Crystals that contain silicon: effective hole mass, band gap and density

We calculated the effective hole mass, band gap and density of 17 crystals that contain silicon. The method was LDA. The program was SIESTA. The results are collected in the table below.

\begin{tabular}{lrrr}
\hline
crystal & hole mass (mₑ) & band gap (eV) & density (g/cm³) \\
\hline
Si3As4 (P-43m) & 0.319 & 0.351 & 4.3 \\
ZrSiC2 (P3m1) & 0.533 & 0.657 & 4.6 \\
Ti2Pt2SiGe (P-4m2) & 0.708 & 0.864 & 9.7 \\
TiSi3C4 (P3m1) & 0.592 & 1.050 & 3.4 \\
TiSi2C3 (P6\_3mc) & 0.744 & 1.066 & 3.5 \\
SiS2 (CdI2 type) & 0.561 & 1.219 & 2.9 \\
Zr3Si4SnS2O14 (Pm) & 1.366 & 1.472 & 4.5 \\
HfSiGe2O8 (Pmmm) & 1.666 & 1.533 & 6.8 \\
SnSiO4 (P2\_1/c) & 1.468 & 1.932 & 6.0 \\
In2SiSnO7 (Cm) & 2.391 & 1.950 & 5.7 \\
Si3Ge3N8 (Imm2) & 0.739 & 1.992 & 5.4 \\
HfSi2GeO8 (P-1) & 1.577 & 2.565 & 6.6 \\
Li2CdSiO4 (Pmn2\_1) & 1.843 & 2.993 & 4.3 \\
Si3CO8 (C2/m) & 1.400 & 3.101 & 4.2 \\
Si3GeO8 (Pmmm) & 1.242 & 3.865 & 4.9 \\
Ca2SiO4 (I4/mmm) & 1.095 & 4.223 & 4.0 \\
MgZnSi2O6 (R3) & 2.124 & 4.964 & 4.6 \\
\hline
\end{tabular}

- Let us start with the effective hole mass. In2SiSnO7 has the largest effective hole mass in the table, at 2.391 mₑ. Si3As4 has the smallest, at 0.319 mₑ.
- There is a tendency in the table. Crystals with a larger band gap generally show a larger effective hole mass. It holds for most crystals, but not necessarily for all.
- Not every crystal follows this trend. Compare Ca2SiO4 with HfSiGe2O8. Ca2SiO4 has the larger band gap of the two, 4.223 eV against 1.533 eV. Yet its effective hole mass is smaller, 1.095 mₑ against 1.666 mₑ.
- Look at SnSiO4 and In2SiSnO7. They nearly share the same band gap: 1.932 eV against 1.950 eV. But the effective hole mass of SnSiO4 is 1.468 mₑ, while that of In2SiSnO7 is 2.391 mₑ.